# Volume per atom, Debye temperature and elastic constant C12 for a set of crystals of space group Fd-3m

We calculated the volume per atom, Debye temperature and elastic constant C12 of 8 crystals of space group Fd-3m with SevenNet-0 in SevenNet 0.13.0, and the table summarizes the results.

| crystal | volume per atom (Å³) | elastic Debye temperature (K) | C12 (GPa) |
|---|---|---|---|
| Si2Sb2O7 | 10.78 | 541.8 | 179.69 |
| Ti2Sb2O7 | 12.26 | 494.4 | 114.95 |
| Lu2Zr2O7 | 13.00 | 473.0 | 103.95 |
| Sc2Os2O7 | 11.25 | 450.7 | 154.01 |
| Lu2Hf2O7 | 12.74 | 442.9 | 104.25 |
| Sn2Sb2O7 | 13.62 | 439.3 | 114.37 |
| In2Os2O7 | 11.92 | 397.8 | 130.51 |
| Zn3O4 | 11.19 | 347.9 | 133.39 |

The elastic constant C12 and the volume per atom tend to move in opposite directions here: a higher elastic constant C12 usually comes with a smaller volume per atom. The trend does not hold for Sc2Os2O7 and Zn3O4. The elastic constant C12 is 154.01 GPa for Sc2Os2O7 and 133.39 GPa for Zn3O4, while the volume per atom is 11.25 Å³ and 11.19 Å³ respectively, so the volume per atom of Sc2Os2O7 is larger. The elastic constant C12 is highest for Si2Sb2O7 (179.69 GPa) and lowest for Lu2Zr2O7 (103.95 GPa).